## Lattice parameter a and band gap of crystals of space group Pmn2_1

9 crystals of space group Pmn2_1. Columns: lattice parameter a and band gap. Values calculated with PBE+D3(BJ), run in SIESTA 5.4.2.

| crystal | a (Å) | band gap (eV) |
|---|---|---|
| MgZnO2 | 3.3107 | 1.84 |
| AlBAs2 | 3.6709 | 0.58 |
| In2AsN | 3.8671 | 0.00 |
| Bi2IClO2 | 3.8932 | 2.10 |
| GaInSe2 | 3.9289 | 0.43 |
| GaAlAs2 | 4.0396 | 1.19 |
| Bi2S2ICl | 4.1022 | 1.67 |
| Bi2Se2ICl | 4.1376 | 1.35 |
| AlInAs2 | 4.1763 | 0.67 |

The table gives no clear link between lattice parameter a and band gap. Lattice parameter a is almost the same for In2AsN and Bi2IClO2, 3.8671 Å and 3.8932 Å. Band gap differs clearly: 0.00 eV and 2.10 eV. The largest lattice parameter a belongs to AlInAs2 (4.1763 Å) and the smallest to MgZnO2 (3.3107 Å). As usual for PBE+D3(BJ), the band gaps here are likely smaller than measured.